The mean nearest-neighbour distance, formation energy and minimum direct gap shown for the following 12 crystals of four elements were obtained by calculation, with optB88-vdW as the method and SIESTA as the code.

```
crystal     structure  mean nearest-neighbour distance (Å)  formation energy (eV/atom)  minimum direct gap (eV)
HfTiPb2O6        Pmm2                                 2.07                      −2.773                    2.520
YTaBr7F            P1                                 2.43                      −1.948                    1.449
Ca2H2BrCl        P4mm                                 2.52                      −1.802                    4.096
Ca3Ti2SnO9     P4/mmm                                 2.11                      −3.107                    2.400
ZnIn4CdO8       F-43m                                 2.16                      −1.692                    0.989
ScSbTe2Se         R3m                                 2.90                      −0.848                    0.402
LiLaH2F2          R3m                                 2.09                      −2.254                    2.736
LiYH2F2           R3m                                 2.22                      −2.197                    3.523
NaMn2InTe4      I-42m                                 2.77                      −0.310                    1.427
La2BeP2Te       P-6m2                                 2.52                      −1.010                    1.709
BaCaTi2O6        P4mm                                 2.08                      −3.531                    2.320
K2SrTa2O7      I4/mmm                                 2.15                      −3.162                    2.505
```

At 2.90 Å, the mean nearest-neighbour distance of ScSbTe2Se is the largest in the set. At the other end is HfTiPb2O6, with 2.07 Å. As a rule, the formation energy is higher where the mean nearest-neighbour distance is larger, though the trend is not strict. For YTaBr7F and ZnIn4CdO8, the relation is reversed. The mean nearest-neighbour distance of YTaBr7F is larger (2.43 Å against 2.16 Å), but its formation energy is lower (−1.948 eV/atom against −1.692 eV/atom). A similar mean nearest-neighbour distance does not mean a similar formation energy. For ZnIn4CdO8 and K2SrTa2O7, the mean nearest-neighbour distance is 2.16 Å and 2.15 Å, while the formation energy is −1.692 eV/atom and −3.162 eV/atom.